The table lists the formation energy, volume per atom and density of 12 crystals that contain hafnium, calculated with SevenNet-l3i5 in SevenNet. Mean atomic mass is derived from the formula, not from the calculations.

```
crystal            mean atomic mass (u)  formation energy (eV/atom)  volume per atom (Å³)  density (g/cm³)
HfTaC (P3m1)                      123.8                     -0.6442                 15.16             13.6
HfTa2Ge6 (C222)                   108.5                     -0.3138                 16.89             10.7
Hf2SN2 (P6_3/mmc)                  83.4                     -1.8162                 14.32              9.7
ZrHfPb2O6 (P4mm)                   78.0                     -2.4952                 14.86              8.7
HfTaO4 (R-3m)                      70.6                     -2.8942                 10.69             11.0
Hf4Te3SO20 (Pm)                    51.7                     -1.9775                 17.89              4.8
ZrHf2Ti3H6 (Pm)                    49.8                     -0.4158                 11.46              7.2
HfZn4SnO8 (P2/m)                   49.1                     -1.8750                 12.10              6.7
HfTiO4 (R-3m)                      48.4                     -3.0999                 10.14              7.9
Hf2TiSiO8 (Imm2)                   46.7                     -3.0935                 10.98              7.1
HfSiO4 (Pc)                        45.1                     -3.0147                  9.96              7.5
HfTi3S2O6 (C2/m)                   40.2                     -2.4811                 12.97              5.1
```

Of all entries, Hf4Te3SO20 has the largest volume per atom (17.89 Å³). The smallest belongs to HfSiO4 (9.96 Å³). Most crystals with a higher formation energy also show a larger volume per atom.

ZrHf2Ti3H6 departs from the tendency relative to ZrHfPb2O6: a higher formation energy (-0.4158 eV/atom against -2.4952 eV/atom) with a smaller volume per atom (11.46 Å³ against 14.86 Å³). The 4 crystals that contain titanium have a mean volume per atom of 11.39 Å³. The others average 13.98 Å³.